The table below lists the refractive index and minimum direct gap of 13 crystals of two elements, calculated with r2SCAN in the unnamed code. All geometries come from an earlier relaxation with PBEsol. The mean atomic mass is not a calculated result. It follows directly from the formula.

```
crystal    structure  long-wavelength refractive index  minimum direct gap (eV)  mean atomic mass (u)
Si3N4          I-43d                             2.094                     4.89                  20.0
Si3N4           P31c                             2.007                     5.37                  20.0
SiC      zinc blende                             2.553                     5.06                  20.0
Al2O3            R-3                             1.724                     6.80                  20.4
CaF2          Pmc2_1                             1.477                     7.51                  26.0
CaF2          P4/mmm                             1.494                     6.44                  26.0
CaF2        fluorite                             1.483                     8.36                  26.0
CaF2          rutile                             1.424                     7.65                  26.0
CaF2            Pnma                             1.527                     8.80                  26.0
Ge3N4          I-43d                             2.312                     2.39                  39.1
GaN         wurtzite                             2.329                     2.35                  41.9
Hf3N4          I-43d                             2.451                     2.32                  84.5
SrTe       rock salt                             2.334                     2.83                 107.6
```

Minimum direct gap ranges from 2.32 eV for Hf3N4 up to 8.80 eV for CaF2 (Pnma). Minimum direct gap and refractive index tend to move in opposite directions here, with some exceptions. One exception: SiC has the larger minimum direct gap (5.06 eV against 2.39 eV for Ge3N4), yet its refractive index (2.553) is higher than that of Ge3N4 (2.312). The same break in the pattern appears for CaF2 (Pnma) and CaF2 (Pmc2_1). CaF2 (Pnma)'s minimum direct gap is larger, at 8.80 eV against 7.51 eV, whereas CaF2 (Pnma)'s refractive index is higher, at 1.527 against 1.477. Of the crystals in the table, 5 contain calcium. Their mean minimum direct gap is 7.75 eV, compared with 4.00 eV for the remainder.